**Sheets that contain zirconium and their calculated electron affinity, ionisation energy and mean nearest-neighbour distance**

We used GPAW 26.7.0 with WC to calculate the electron affinity, ionisation energy and mean nearest-neighbour distance of 6 sheets that contain zirconium, and the table summarizes what came out.

```
crystal	electron affinity (eV)	ionisation energy (eV)	mean nearest-neighbour distance (Å)
ZrSnS4	6.300	6.52	2.5474
ZrHfSnSe6	5.669	5.74	2.6755
ZrS2	5.346	6.38	2.5488
ZrPtSnSe6	4.981	5.67	2.5648
ZrPtS4	5.230	5.94	2.4391
ZrSe3	5.035	5.20	2.5549
```

Of all the crystals listed, ZrSnS4 has the highest ionisation energy (6.52 eV) and ZrSe3 the lowest (5.20 eV). The ionisation energy and the electron affinity broadly rise together: a higher ionisation energy usually comes with a larger electron affinity. ZrS2 and ZrHfSnSe6 run against this tendency. Although the ionisation energy of ZrS2 is higher, 6.38 eV as against 5.74 eV, its electron affinity (5.346 eV) is smaller than that of ZrHfSnSe6 (5.669 eV). The 3 crystals that contain sulfur have a mean ionisation energy of 6.28 eV, compared with 5.54 eV for the others.